# Calculated basal-plane lattice thermal conductivity at 300 K, band gap and Poisson's ratio for crystals of four elements

For 7 crystals of four elements, the table gives the basal-plane lattice thermal conductivity at 300 K, band gap and Poisson's ratio. These values come from calculations with PBEsol, carried out in the unnamed code.

| crystal | structure | basal-plane lattice thermal conductivity at 300 K (W/(m K)) | band gap (eV) | Poisson's ratio |
|---|---|---|---|---|
| AlGa2InSb4 | P3m1 | 12.9 | 0.000 | 0.278 |
| AlGa2In2Sb5 | R3m | 11.4 | 0.000 | 0.281 |
| In5SbAsP3 | R3m | 10.4 | 0.000 | 0.302 |
| In2CuAsTe2 | I-4m2 | 9.8 | 0.000 | 0.314 |
| Cu2HgGeTe4 | I-42m | 3.5 | 0.000 | 0.326 |
| Cd4HgTe3Se2 | R3m | 2.2 | 0.000 | 0.356 |
| GaCuHg2Te4 | I-4 | 2.0 | 0.000 | 0.326 |

The Poisson's ratio spans from 0.278 for AlGa2InSb4 up to 0.356 for Cd4HgTe3Se2. As a rule, though not a strict one, the crystals with a higher basal-plane lattice thermal conductivity at 300 K are those with a lower Poisson's ratio. One exception is Cd4HgTe3Se2 compared with GaCuHg2Te4. Although the basal-plane lattice thermal conductivity at 300 K of Cd4HgTe3Se2 is higher, at 2.2 W/(m K) against 2.0 W/(m K), its Poisson's ratio of 0.356 is higher than the 0.326 of GaCuHg2Te4. Averaged over the 4 crystals that contain tellurium, the Poisson's ratio comes to 0.331. For the remaining crystals the mean is 0.287.

A calculation of this kind does not establish that each crystal can be made, and some of these are known only on paper.